The table lists the minimum direct gap, volume per atom and density of 7 crystals of four elements, all calculated with PBE in the unnamed plane-wave code.

| crystal | minimum direct gap (eV) | volume per atom (Å³) | density (g/cm³) |
|---|---|---|---|
| CaZrAg2Te4 (Cmm2) | 0.30 | 29.0 | 6.1 |
| BaMgSeO (Pm) | 1.95 | 24.1 | 4.4 |
| Al5Sb2As2P (Cm) | 1.17 | 25.4 | 3.7 |
| K4ZnAsP (R3m) | 0.88 | 36.2 | 2.1 |
| LiInSnO4 (Pmc2_1) | 1.88 | 12.5 | 5.8 |
| YAl3Ga2N6 (Cm) | 2.53 | 12.2 | 4.5 |
| KLa2TaO6 (P4mm) | 2.30 | 15.6 | 6.3 |

Of all entries, YAl3Ga2N6 shows the largest minimum direct gap (2.53 eV), while CaZrAg2Te4 shows the smallest (0.30 eV). The volume per atom and the minimum direct gap mostly move in opposite directions in this table. One exception involves BaMgSeO and LiInSnO4. Although BaMgSeO has the larger volume per atom, with 24.1 Å³ against 12.5 Å³, its minimum direct gap of 1.95 eV is larger than that of LiInSnO4, 1.88 eV. Averaged over the 3 crystals that contain oxygen, the minimum direct gap comes to 2.04 eV, compared with 1.22 eV for the rest.

PBE usually gives volumes slightly larger than measured, and so densities slightly too low. Calculations of this kind do not show whether all of these crystals can be made, and some of them exist only on paper.